For 10 crystals of space group P6/mmm, the maximum zone-centre phonon frequency without LO shift, minimum optical phonon frequency and volume per atom were calculated with rev-vdW-DF2 in CP2K 2026.2. The results follow.

| crystal | max. phonon at Γ, no LO shift (cm⁻¹) | min. optical phonon at Γ (cm⁻¹) | volume per atom (Å³) |
|---|---|---|---|
| TiB2 | 877.35 | 517 | 8.499 |
| Ti | 213.77 | 125 | 16.788 |
| BaGa2 | 188.19 | 77 | 29.022 |
| LaAg2 | 145.06 | 76 | 24.674 |
| Zr | 143.79 | 59 | 23.012 |
| BaSn5 | 119.36 | 31 | 31.500 |
| LaYAl4Rh6 | 423.56 | 19 | 17.317 |
| LaGa2 | 246.99 | −55 | 23.892 |
| Ta | 149.68 | −112 | 18.343 |
| Nb | 190.66 | −172 | 18.407 |

- Crystals with a larger volume per atom tend to have a lower maximum zone-centre phonon frequency without LO shift.
- The trend does not hold for BaGa2 against Zr. Although BaGa2 has a larger volume per atom, 29.022 Å³ compared with 23.012 Å³, its maximum zone-centre phonon frequency without LO shift of 188.19 cm⁻¹ is higher than the 143.79 cm⁻¹ of Zr.
- A further exception is LaGa2, which has a larger volume per atom than Ta (23.892 Å³ against 18.343 Å³), yet its maximum zone-centre phonon frequency without LO shift is higher: 246.99 cm⁻¹ against 149.68 cm⁻¹.
- Of all entries, BaSn5 has the largest volume per atom, at 31.500 Å³. TiB2 has the smallest, at 8.499 Å³.

In the table below, a negative frequency stands for an imaginary one. Any such mode shows that the structure, as given, is not stable.